## Elemental crystals: calculated transverse speed of sound, elastic constant C11, linear thermal expansion coefficient at 300 K and density of states near the Fermi level

Below are 6 elemental crystals. Their transverse speed of sound, elastic constant C11, linear thermal expansion coefficient at 300 K and density of states near the Fermi level come from PBEsol calculations carried out in VASP 6.6.1.

<table>
<tr><th>crystal</th><th>transverse speed of sound (km/s)</th><th>C11 (GPa)</th><th>linear thermal expansion at 300 K (×10⁻⁶/K)</th><th>DOS within 0.2 eV of the Fermi level (states/eV per atom)</th></tr>
<tr><td>Ca (P6_3/mmc)</td><td>2.29</td><td>31</td><td>20</td><td>1.3</td></tr>
<tr><td>As (R-3m)</td><td>2.55</td><td>145</td><td>11</td><td>0.4</td></tr>
<tr><td>Si (P6_3/mmc)</td><td>5.11</td><td>185</td><td>2</td><td>0.4</td></tr>
<tr><td>Au (P6_3/mmc)</td><td>1.18</td><td>223</td><td>15</td><td>0.3</td></tr>
<tr><td>Cu (P6_3/mmc)</td><td>2.48</td><td>257</td><td>14</td><td>0.3</td></tr>
<tr><td>Ir (hcp)</td><td>2.67</td><td>665</td><td>6</td><td>1.2</td></tr>
</table>

Of all entries, Ca has the largest linear thermal expansion coefficient at 300 K (20 ×10⁻⁶/K) and Si has the smallest (2 ×10⁻⁶/K). The linear thermal expansion coefficient at 300 K and the transverse speed of sound tend to move in opposite directions: a larger linear thermal expansion coefficient at 300 K usually means a lower transverse speed of sound. For Ca and Au, the linear thermal expansion coefficient at 300 K is 20 ×10⁻⁶/K and 15 ×10⁻⁶/K, and the transverse speed of sound is 2.29 km/s and 1.18 km/s. Here the crystal with the larger linear thermal expansion coefficient at 300 K has the higher transverse speed of sound, against the tendency.